# Calculated values of density of states near the Fermi level and Fermi velocity for crystals that contain tungsten

Calculations with RPBE in Elk 10.4.9 yield the density of states near the Fermi level and Fermi velocity for 7 crystals that contain tungsten. These values make up the table. The structures used here come from an earlier relaxation with PBE. The formula alone fixes the mean atomic mass listed in the table.

| crystal | DOS within 0.2 eV of the Fermi level (states/eV per atom) | mean atomic mass (u) | mean Fermi velocity (×10⁵ m/s) |
|---|---|---|---|
| TaWC2 (R-3m) | 0.379 | 97 | 7.372 |
| TiWGe2 (Pmm2) | 0.427 | 94 | 5.623 |
| WMo2 (P-3m1) | 0.553 | 125 | 7.562 |
| TaWGe2 (R-3m) | 0.848 | 128 | 3.797 |
| Nb2W (P-3m1) | 0.948 | 123 | 4.796 |
| Ru2W (P-3m1) | 0.961 | 129 | 3.666 |
| Ta2W (P-3m1) | 0.995 | 182 | 4.645 |

Among these crystals, Ta2W reaches the highest density of states near the Fermi level. The crystal with the lowest density of states near the Fermi level is TaWC2. The density of states near the Fermi level broadly follows the mean atomic mass. TaWC2 and TiWGe2 form an exception. The mean atomic mass of TaWC2 (97 u) is higher than that of TiWGe2 (94 u). Even so, the density of states near the Fermi level of TaWC2 (0.379 states/eV per atom) is lower than that of TiWGe2 (0.427 states/eV per atom). With a mean atomic mass of 125 u, WMo2 is close to Nb2W at 123 u. Its density of states near the Fermi level of 0.553 states/eV per atom, however, lies well apart from the 0.948 states/eV per atom of Nb2W.